This table holds the calculated minimum direct gaps of 9 crystals of space group Pmm2. The calculations were done in Quantum ESPRESSO at the PBE+D3(BJ) level. The structures used here come from an earlier relaxation with PBE. Unlike the other columns, the mean atomic mass is simply worked out from the formula.

| crystal | minimum direct gap (eV) | mean atomic mass (u) |
|---|---|---|
| Cd3HgSe2S2 | 0.234 | 95.0 |
| Zn2Cd2TeSe3 | 0.369 | 90.0 |
| Mg2Cd2TeSe3 | 1.011 | 79.7 |
| Zn3HgSe2S2 | 0.556 | 77.3 |
| AuSn2SbO6 | 0.940 | 65.2 |
| Mg3HgSe2S2 | 1.306 | 61.9 |
| AuSn2AsO6 | 0.600 | 60.5 |
| AuSn2PO6 | 0.639 | 56.1 |
| Al2InP3 | 1.602 | 43.6 |

- The largest minimum direct gap in the table belongs to Al2InP3, with 1.602 eV, and the smallest to Cd3HgSe2S2, with 0.234 eV.
- On the whole, a higher mean atomic mass tends to come with a smaller minimum direct gap.
- Mg2Cd2TeSe3 and AuSn2AsO6 go against this tendency. With a mean atomic mass of 79.7 u, Mg2Cd2TeSe3 is above AuSn2AsO6 (60.5 u), while the minimum direct gap of Mg2Cd2TeSe3, 1.011 eV, is larger than that of AuSn2AsO6, 0.600 eV.
- The tendency also breaks down for Mg3HgSe2S2 and AuSn2PO6. Although Mg3HgSe2S2 has a higher mean atomic mass than AuSn2PO6, 61.9 u versus 56.1 u, its minimum direct gap of 1.306 eV is larger than the 0.639 eV of AuSn2PO6.
- Stepping down the group in AuSn2PO6 0.639 eV, AuSn2AsO6 0.600 eV, AuSn2SbO6 0.940 eV, the minimum direct gap goes up at some steps and down at others.
- The 3 crystals that contain cadmium have a mean minimum direct gap of 0.538 eV, while the others average 0.941 eV.